For 10 crystals of space group R3 that contain silicon, the table reports formation energy and mean nearest-neighbour distance as obtained from calculations with MACE-MPA-0. These calculations were carried out in MACE.

```
crystal	formation energy (eV/atom)	mean nearest-neighbour distance (Å)
HfZn2SiO6	-2.4882	1.8796
Ru4Si3Ge	-0.5592	2.4188
Mn3FeSi4	-0.5086	2.2815
Co3PdSi4	-0.5082	2.3460
Ir3RuSi3Ge	-0.5042	2.5067
CoNi3Si4	-0.5033	2.3409
Ni3IrSi4	-0.4870	2.3733
Fe8Si7Ge	-0.4487	2.2752
Co3PtSi3Ge	-0.4333	2.3624
Fe4Si3Sn	-0.2188	2.3466
```

No systematic trend links the mean nearest-neighbour distance to the formation energy in this set. Of the crystals listed, Ir3RuSi3Ge has the largest mean nearest-neighbour distance, at 2.5067 Å. The smallest mean nearest-neighbour distance belongs to HfZn2SiO6, at 1.8796 Å.